Calculated density of states near the Fermi level, lattice parameter c and volume per atom for crystals of the WC type

Below are the density of states near the Fermi level, lattice parameter c and volume per atom of 6 crystals of the WC type. All values were calculated with RPBE in Quantum ESPRESSO 7.5. The densities from RPBE are usually slightly too low, because the volumes it gives are slightly larger than measured.

\begin{tabular}{lrrr}
\hline
crystal & DOS within 0.2 eV of the Fermi level (states/eV per atom) & c (Å) & volume per atom (Å³) \\
\hline
MoN & 0.572 & 2.86 & 10.272 \\
WN & 0.538 & 2.92 & 10.471 \\
WC & 0.142 & 2.86 & 10.631 \\
NbN & 0.110 & 2.89 & 11.052 \\
WSi & 0.332 & 3.52 & 15.201 \\
WGe & 0.302 & 3.63 & 16.361 \\
\hline
\end{tabular}

The volume per atom of WGe, 16.361 Å³, is the largest value in the table, and that of MoN, 10.272 Å³, is the smallest. The volume per atom and the lattice parameter c tend to rise together: a larger volume per atom usually goes with a larger lattice parameter c. The tendency does not hold for WC and WN. Although the volume per atom of WC is larger (10.631 Å³ against 10.471 Å³), its lattice parameter c is smaller (2.86 Å against 2.92 Å). On average, the volume per atom is 10.598 Å³ for the 3 crystals that contain nitrogen and 14.064 Å³ for the rest. Each step down the group in the series WC 10.631 Å³, WSi 15.201 Å³, WGe 16.361 Å³ leads to a higher volume per atom.